We ran PBEsol+D3 calculations in GPAW for 6 crystals of space group Pmn2_1, and the table shows the resulting band gap, lattice parameter c and lattice parameter b. No calculation was needed for the mean atomic mass, because it is set by the formula of each crystal.

| crystal | band gap (eV) | mean atomic mass (u) | c (Å) | b (Å) |
|---|---|---|---|---|
| GaAlSb2 | 0.8 | 85.1 | 6.091 | 8.6461 |
| GaAlAs2 | 1.2 | 61.6 | 5.653 | 8.0009 |
| GaInN2 | 0.4 | 53.1 | 5.431 | 5.8715 |
| InAlN2 | 1.1 | 42.5 | 5.281 | 5.8162 |
| GaAlP2 | 1.5 | 39.7 | 5.452 | 7.7131 |
| GaAlN2 | 2.6 | 31.2 | 4.454 | 6.3057 |

Crystals with a higher mean atomic mass tend to have a larger lattice parameter c as well, though not in every case. An example that goes the other way: the mean atomic mass of GaInN2 (53.1 u) is higher than that of GaAlP2 (39.7 u), and still GaInN2 has a smaller lattice parameter c, 5.431 Å compared with 5.452 Å. Measured band gaps are usually larger than those calculated with PBEsol+D3.